Listed here are 8 films that contain boron with their mean nearest-neighbour distance, surface energy and work function, as calculated with PBE in CP2K.

| crystal | crystal structure | film | mean nearest-neighbour distance (Å) | surface energy (J/m²) | work function (eV) |
|---|---|---|---|---|---|
| YNi2B2C(100) | I4/mmm | 3.5 Å | 1.8113 | 2.10 | 4.234 |
| OsB2(100) | Pmmn | 4.3 Å | 1.8778 | 2.79 | 5.076 |
| AlB2(11-20) | P6/mmm | 10.5 Å | 1.9177 | 2.09 | 4.718 |
| BP(110) | zinc blende | 4.8 Å | 1.9307 | 2.02 | 5.892 |
| VB(001) | Cmcm | 4.5 Å | 1.9647 | 3.92 | 4.239 |
| Ta3B4(010) | Immm | 4.9 Å | 2.0278 | 3.83 | 4.661 |
| BAs(110) | zinc blende | 5.1 Å | 2.0585 | 1.47 | 5.535 |
| Nb3B2(100) | P4/mbm | 12.4 Å | 2.1789 | 3.18 | 3.929 |

On the whole, the work function is smaller where the surface energy is higher. The tendency does not hold for VB(001) and Nb3B2(100): with 3.92 J/m² the surface energy of VB(001) is higher than the 3.18 J/m² of Nb3B2(100), while the work function of VB(001), 4.239 eV, is larger than that of Nb3B2(100), 3.929 eV.